The minimum direct gap and ionisation energy of 7 films that contain germanium were determined by SCAN calculations in VASP 6.6.1 and are presented below. Structural relaxation preceded the present calculations and was carried out with PBE.

| crystal | crystal structure | film | minimum direct gap (eV) | ionisation energy (eV) |
|---|---|---|---|---|
| Ga2Ge2O7(001) | C2/c | 4.6 Å | 3.2 | 7.2 |
| GeO2(001) | P4_12_12 | 9.1 Å | 2.2 | 8.5 |
| Ti2Ge3O10(001) | – | 7 Å, Ti at the surface | 2.1 | 5.8 |
| SiGe(110) | zinc blende | 7.9 Å, H-capped | 1.5 | 4.8 |
| MgGeP2(110) | I-42d | 6.2 Å | 0.8 | 5.5 |
| GeTe(11-20) | – | 13 Å, Ge at the surface | 0.7 | 4.9 |
| SiGe2C3(010) | Cm | 9.6 Å | 0.4 | 4.8 |

The largest minimum direct gap in the table, 3.2 eV, belongs to Ga2Ge2O7(001), and the smallest, 0.4 eV, to SiGe2C3(010). With some exceptions, the crystals with a higher ionisation energy also show a larger minimum direct gap. A counterexample is given by GeTe(11-20) and SiGe(110). With an ionisation energy of 4.9 eV, GeTe(11-20) exceeds SiGe(110) (4.8 eV) in this respect, but its minimum direct gap, 0.7 eV, is smaller than the 1.5 eV found for SiGe(110). Averaged over the 3 crystals that contain oxygen, the minimum direct gap is 2.5 eV. The other crystals average 0.8 eV.